The density, elastic constant C13, formation energy and elastic constant C11 of 7 crystals of space group R3m were computed at the MACE-MPA-0 level with MACE. The table below gives the results.

| crystal | density (g/cm³) | C13 (GPa) | formation energy (eV/atom) | C11 (GPa) |
|---|---|---|---|---|
| YGe3H3O6 | 3.348 | 9.5 | −1.535 | 43.77 |
| HfTaVC2 | 11.488 | 141.8 | −0.517 | 400.87 |
| Al2Ga2AsP3 | 3.504 | 47.9 | −0.502 | 152.14 |
| Ga5AsP4 | 4.246 | 44.6 | −0.413 | 139.49 |
| Ga3In4As5P2 | 4.963 | 31.9 | −0.250 | 92.84 |
| Sb7As | 6.162 | 26.9 | 0.007 | 70.33 |
| MnFe2Co2NiPdPt | 10.342 | 91.2 | 0.035 | 260.99 |

Every crystal held the same rank in the elastic constant C13 as in the elastic constant C11. Averaged over the 4 crystals that contain arsenic, the elastic constant C13 was 37.8 GPa, against 80.8 GPa for the rest. Of all entries, HfTaVC2 gave the highest elastic constant C13 (141.8 GPa) and YGe3H3O6 the lowest (9.5 GPa).